Computed density and band gap for a set of crystals of space group P-6m2 that contain oxygen

The table lists the density and band gap of 9 crystals of space group P-6m2 that contain oxygen. We calculate all values with LDA in SIESTA. Band gaps calculated with LDA are usually smaller than measured ones. LDA usually gives volumes slightly smaller than measured, and so densities slightly too high.

```
crystal    density (g/cm³)  band gap (eV)
Ga2CuAgO4            6.959          0.631
Sc2GaInO6            5.259          2.422
Mg5CdO6              3.879          1.880
Mg5HgO6              4.792          0.387
Y2GaInO6             5.879          2.327
ZnCd3O4              6.973          0.000
LiBiO2               6.633          1.141
Mg5ZnO6              3.586          2.719
SrCaO2               4.561          2.914
```

With 6.973 g/cm³, ZnCd3O4 reaches the highest density of the set. Mg5ZnO6 marks the other end with 3.586 g/cm³. A larger band gap mostly goes with a lower density in this set. Sc2GaInO6 and Mg5CdO6 illustrate a departure: the band gap is 2.422 eV for Sc2GaInO6 and 1.880 eV for Mg5CdO6, but the density of Sc2GaInO6 (5.259 g/cm³) is higher than that of Mg5CdO6 (3.879 g/cm³). The series Mg5ZnO6 3.586 g/cm³, Mg5CdO6 3.879 g/cm³, Mg5HgO6 4.792 g/cm³ differs in one element only, taken down a group, and shows a density that rises throughout. The 3 crystals that contain magnesium have a mean density of 4.086 g/cm³, and the remaining ones a mean density of 6.044 g/cm³.